Crystals that contain hydrogen: band gaps

We calculated the band gaps of 6 crystals that contain hydrogen. The method was LAK, and the program was VASP. The geometries used here come from an earlier relaxation with rev-vdW-DF2. The mean atomic mass is given for reference. It is obtained from the formula, not from the calculations.

| crystal | mean atomic mass (u) | band gap (eV) |
|---|---|---|
| CuBiHN (R3m) | 72 | 0.34 |
| AuBiH4 (Cmmm) | 68 | 0.00 |
| PbHClO (C2/m) | 65 | 3.54 |
| Si3H (P-3m1) | 21 | 1.46 |
| ScHO2 (Cmc2_1) | 19 | 5.07 |
| MnH2O2 (C2/m) | 18 | 1.73 |

The band gap of ScHO2 is the largest in this set, at 5.07 eV. At the other end, AuBiH4 has a band gap of 0.00 eV. The band gap generally decreases with increasing mean atomic mass. This holds for most, though not necessarily all, of the crystals. The trend does not hold for CuBiHN and AuBiH4. CuBiHN has a higher mean atomic mass than AuBiH4 (72 u and 68 u). Its band gap of 0.34 eV is still larger than the 0.00 eV of AuBiH4. The mean band gap is 3.45 eV for the 3 crystals that contain oxygen. It is 0.60 eV for all other crystals listed.